Using optB88-vdW in SIESTA, effective hole mass and volume per atom were calculated for 11 crystals of space group Cm, and the table gives the results.

| crystal | hole mass (mₑ) | volume per atom (Å³) |
|---|---|---|
| KPH2SO3 | 6.088 | 13.929 |
| NaLiSi4N6 | 2.610 | 10.476 |
| Ge7SnTe8 | 1.068 | 30.286 |
| Ga3AlN4 | 0.460 | 11.585 |
| Al4PN3 | 0.429 | 13.037 |
| Li2HgSnSe3S | 0.379 | 26.163 |
| Al6AsP5 | 0.366 | 21.701 |
| MnCdSeS | 0.306 | 25.715 |
| B6AsP5 | 0.291 | 12.480 |
| Ga6AsP5 | 0.178 | 21.759 |
| AlIn3N4 | 0.161 | 14.809 |

Comparing the volume per atom with the effective hole mass row by row gives no clear pattern. Replacing one element by the next heavier member of its group, as in B6AsP5 0.291 mₑ, Al6AsP5 0.366 mₑ, Ga6AsP5 0.178 mₑ, does not move the effective hole mass steadily one way. Whether every crystal here can actually be made is not shown by these calculations. Some are known only on paper.